### Notes on crystals that contain sulfur: density and volume per atom

We look at 18 crystals that contain sulfur in this table. The density and volume per atom were calculated with MACE-MPA-0, using MACE 0.3.16. The column for mean atomic mass needs no calculation. The formula gives it directly. One caution: whether all of these crystals can actually be made is not something these calculations show. Some exist only on paper.

```
crystal	density (g/cm³)	mean atomic mass (u)	volume per atom (Å³)
La2MoSbS2 (P-4m2)	6.213	93.3	24.928
HfS2 (P4_2/nmc)	6.526	80.9	20.577
Cd3SeS2 (I-4m2)	4.827	80.1	27.543
Sn6SeS5 (P-3m1)	5.151	79.3	25.564
Ge2TeS (P4/mmm)	5.315	76.2	23.816
RuPbSO2 (P4/mmm)	7.719	74.5	16.019
ZrTi2Pb3S9 (P-3m1)	5.169	73.1	23.497
ZnCdSeS (P-4m2)	4.820	72.2	24.877
Zr2Hf2SnS10 (R-3m)	5.402	65.2	20.056
AgAsS2 (R-3m)	5.300	61.7	19.341
HfNb3S8 (Cmmm)	4.699	59.5	21.018
Zr3HfS8 (Pm)	4.712	59.1	20.813
ScAgS2 (R-3m)	4.571	54.2	19.703
BaMgSO (Cmcm)	4.150	52.4	20.977
SiSnS4 (C2)	2.685	45.8	28.349
Mg8Cd2TeSeS8 (Pm)	2.898	44.1	25.280
SrMgS2 (R-3m)	3.241	44.0	22.548
ZrTi3S8 (C222)	3.217	40.9	21.132
```

The density spans a range from 2.685 g/cm³ for SiSnS4 to 7.719 g/cm³ for RuPbSO2. In most cases a higher mean atomic mass goes with a higher density. The tendency does not always hold. For Cd3SeS2 the mean atomic mass is 80.1 u, for Zr2Hf2SnS10 it is 65.2 u. The density of Cd3SeS2 is 4.827 g/cm³, which is lower than the 5.402 g/cm³ of Zr2Hf2SnS10. Although Cd3SeS2 has the heavier atoms, Zr2Hf2SnS10 is denser. What decides it is the volume per atom, 27.543 Å³ in Cd3SeS2 against 20.056 Å³ in Zr2Hf2SnS10. The 3 crystals that contain magnesium have a mean density of 3.430 g/cm³. For the others the mean is 5.088 g/cm³.